### Crystals of space group P-3m1, with calculated minimum direct gaps

The minimum direct gaps listed here for 11 crystals of space group P-3m1 are calculated values. We obtained them with HSE06 in VASP 6.6.1. The atomic positions and cell shapes were taken from a prior relaxation with r2SCAN. No calculation went into the mean atomic mass. It is derived from the formula of each crystal. Some of the crystals listed exist only on paper. Calculations like these do not show which of them can be made.

\begin{tabular}{lrr}
\hline
crystal & mean atomic mass (u) & minimum direct gap (eV) \\
\hline
YScAl2O6 & 28.4 & 6.0 \\
SnSiO4 & 35.1 & 3.6 \\
Zr2CN4 & 35.8 & 3.4 \\
Sr2CaTe3 & 99.7 & 3.3 \\
Sc2Ga3InN6 & 41.5 & 3.0 \\
InAu2BiO4 & 97.7 & 2.8 \\
AlBiO3 & 56.8 & 2.7 \\
SrMg2As2 & 57.2 & 2.3 \\
GaAu2BiO4 & 92.1 & 1.9 \\
AlAu2BiO4 & 86.7 & 1.4 \\
CdPb2Te3 & 151.6 & 1.2 \\
\hline
\end{tabular}

The minimum direct gap ranges from 1.2 eV for CdPb2Te3 to 6.0 eV for YScAl2O6. Across the table, a larger minimum direct gap tends to go with a lower mean atomic mass. Compare Sr2CaTe3 with SrMg2As2. Although Sr2CaTe3 has the larger minimum direct gap (3.3 eV, against 2.3 eV), its mean atomic mass of 99.7 u is higher than the 57.2 u of SrMg2As2. The mean minimum direct gap is 2.0 eV among the 3 crystals that contain gold and 3.2 eV among the others.